### Band gaps of crystals of space group Pm

We report here the band gaps of 17 crystals of space group Pm, as calculated at the rSCAN level in GPAW. All calculations were carried out on structures relaxed beforehand with PBE. Mean atomic masses were computed from the chemical formulae and do not depend on the calculations.

| crystal | band gap (eV) | mean atomic mass (u) |
|---|---|---|
| Pt2Ru2Si3Ge | 0.000 | 93.65 |
| CoNiSiGe | 0.000 | 54.59 |
| Al2GaBN4 | 4.139 | 23.82 |
| YAl3N4 | 2.712 | 28.23 |
| Al4Sb2AsP | 0.976 | 57.17 |
| Al2InBN4 | 2.412 | 29.45 |
| NiPtRu2Si3Ge | 0.000 | 76.60 |
| K2CdPbSbP | 0.239 | 91.76 |
| Al2GaInN4 | 2.034 | 36.82 |
| NiPt3Si4 | 0.000 | 94.53 |
| Al3InN4 | 2.479 | 31.47 |
| AlGaIn2AsP3 | 0.746 | 61.77 |
| Pt3IrSi4 | 0.000 | 111.22 |
| Si7C | 0.000 | 26.08 |
| Ni2Pt2SiGe3 | 0.000 | 94.19 |
| YGaH2O4 | 3.644 | 28.08 |
| Al3GaSb2AsP | 0.659 | 62.51 |

Crystals with a higher mean atomic mass generally have a smaller band gap. This tendency is not without exceptions. Al4Sb2AsP has a higher mean atomic mass than Si7C (57.17 u against 26.08 u), yet its band gap is larger (0.976 eV against 0.000 eV). The 5 crystals that contain nitrogen have a mean band gap of 2.755 eV, compared with 0.522 eV for the remainder.